### A survey of density, minimum optical phonon frequency and Poisson's ratio in crystals of four elements

Listed below are 19 crystals of four elements together with their density, minimum optical phonon frequency and Poisson's ratio, as calculated with CHGNet 0.3.0 in the chgnet package.

| crystal | density (g/cm³) | min. optical phonon at Γ (cm⁻¹) | Poisson's ratio |
|---|---|---|---|
| Ba2VBiO6 (P4/mmm) | 6.8 | -261.19 | 0.2913 |
| ZnSnPF (P4/mmm) | 5.1 | -257.06 | 0.3779 |
| Sr2MnSnO6 (P4/mmm) | 5.7 | -229.79 | 0.2816 |
| Ba2BiSbO6 (P4/mmm) | 7.0 | -193.99 | 0.3735 |
| Ti2TaNbO8 (C2/m) | 6.0 | -44.17 | 0.3818 |
| Sr2ZrMnO6 (P4/mmm) | 5.2 | 21.72 | 0.2925 |
| K2La2V3O10 (I4/mmm) | 4.9 | 30.68 | 0.3254 |
| MgCdCo4O6 (P3m1) | 5.0 | 31.01 | 0.4074 |
| Sr3FeTeO7 (I4mm) | 5.3 | 49.24 | 0.2995 |
| BaSrHf2O6 (P4/mmm) | 7.7 | 53.30 | 0.2832 |
| NbVIr2O8 (Immm) | 8.0 | 54.62 | 0.4139 |
| Na2TaOsO6 (R-3) | 7.2 | 61.56 | 0.3086 |
| Ti2FeRuO6 (R3) | 5.4 | 73.01 | 0.4251 |
| ReMoN2O2 (Pc) | 8.9 | 82.32 | 0.3897 |
| La2TiBiO6 (R3) | 6.6 | 83.71 | 0.4071 |
| Li2TiTeO6 (Pmm2) | 3.9 | 94.17 | 0.2879 |
| CaCdCo4O8 (F-43m) | 5.5 | 96.62 | 0.3863 |
| Ti2CdNiO6 (R3) | 5.4 | 96.85 | 0.3474 |
| MgTi2NiO6 (R3) | 4.4 | 168.16 | 0.3225 |

The Poisson's ratio is highest for Ti2FeRuO6 (0.4251) and lowest for Sr2MnSnO6 (0.2816). Knowing the minimum optical phonon frequency of a crystal here tells us little about its Poisson's ratio, since the two do not appear to be related in any clear way. Compare Ba2VBiO6 and ZnSnPF: the minimum optical phonon frequency is -261.19 cm⁻¹ and -257.06 cm⁻¹, nearly identical, whereas the Poisson's ratio is 0.2913 and 0.3779. If we separate out the 4 crystals that contain strontium, their mean Poisson's ratio comes to 0.2892, while the rest average 0.3631.

One point about the table is easily missed by newcomers: a negative frequency denotes an imaginary one, and an imaginary frequency means the structure cannot be stable in this form.